Using SIESTA with PBEsol, we computed the substitution energy and maximum gap near the Fermi level of 18 point defects in crystals that contain gallium, and the table reports the results.

```
crystal	crystal structure	defect	substitution energy (eV)	max. gap near the Fermi level (eV)
Ga5As4P	R3m	Sn-doped, cell of 30 atoms	1.52	0.20
Ga4As2PN	I-4	O-doped, cell of 32 atoms	-1.14	0.27
AlGa2Sb2As	Imm2	Sn-doped, cell of 30 atoms	1.15	0.32
GaInN2	P3m1	O-doped, +1% biaxial strain in the (0001) plane, cell of 36 atoms	-1.94	0.32
YGaN2	P-4m2	Sc-doped, cell of 32 atoms	-0.74	0.60
AlGaIn2N4	P3m1	Cd-doped, cell of 32 atoms	4.55	0.66
AlGaAg2O4	P-3m1	Si-doped, cell of 32 atoms	1.78	0.72
Ga2HgTe4	I-4	Zn-doped, cell of 35 atoms	0.87	0.89
Ga2InN3	Cmc2_1	Al-doped, cell of 24 atoms	-2.84	1.26
ScGa2InO6	R3	Pb-doped, cell of 40 atoms	2.38	1.37
Ga5AsP4	Cm	Mg-doped, cell of 30 atoms	0.69	1.42
AlGa2N3	Immm	Zr-doped, cell of 30 atoms	-2.02	1.47
AlGa5PN5	R3	Si-doped, cell of 24 atoms	0.36	1.47
GaN	zinc blende	Si-doped, cell of 32 atoms	0.06	1.88
ScAlGa2N4	P-42m	Si-doped, cell of 32 atoms	1.53	2.54
GaAlN2	P-4m2	O-doped, cell of 32 atoms	-0.30	2.54
AlGaO3	R3c	In-doped, cell of 40 atoms	1.33	3.58
GaBO3	R-3c	Si-doped, cell of 40 atoms	2.63	3.62
```

Of all entries, Si-doped GaBO3 shows the largest maximum gap near the Fermi level and Sn-doped Ga5As4P the smallest, at 3.62 eV and 0.20 eV respectively. The maximum gap near the Fermi level does not follow the substitution energy in any evident way here. Although the substitution energy of Sn-doped Ga5As4P (1.52 eV) is close to that of Si-doped ScAlGa2N4 (1.53 eV), their maximum gaps near the Fermi level differ clearly, at 0.20 eV and 2.54 eV. The energies of the defects, which are neutral, are calculated for exchange of atoms with the pure elements.